This page collects the lattice parameter a, lattice parameter b and density of 11 crystals of space group Pm, as calculated with Tersoff in LAMMPS. The column for mean atomic mass is derived from the formula alone and is not a calculated result.

| crystal | mean atomic mass (u) | a (Å) | b (Å) | density (g/cm³) |
|---|---|---|---|---|
| SiGe15 | 70 | 6.9095 | 3.99 | 5.2 |
| Si3Ge5 | 56 | 6.8221 | 3.94 | 4.3 |
| Si7Ge9 | 53 | 6.8034 | 3.93 | 4.1 |
| Si9Ge7 | 48 | 7.8222 | 3.91 | 3.7 |
| Si11Ge5 | 42 | 6.7298 | 3.89 | 3.4 |
| Si3Ge | 39 | 6.7178 | 3.88 | 3.2 |
| Si13Ge3 | 36 | 6.7022 | 3.87 | 3.0 |
| Si5Ge | 36 | 6.6930 | 3.87 | 2.9 |
| Si7Ge | 34 | 6.3029 | 3.86 | 2.7 |
| Si7C | 26 | 5.9654 | 3.58 | 2.6 |
| Si11C | 27 | 6.4427 | 3.66 | 2.5 |

Broadly speaking, crystals whose lattice parameter a is larger mostly have a higher mean atomic mass too. This does not hold for Si9Ge7 and Si3Ge5. The lattice parameter a of Si9Ge7 is larger (7.8222 Å against 6.8221 Å), but its mean atomic mass of 48 u is lower than the 56 u of Si3Ge5. The lattice parameter a is largest for Si9Ge7 and smallest for Si7C, at 7.8222 Å and 5.9654 Å respectively.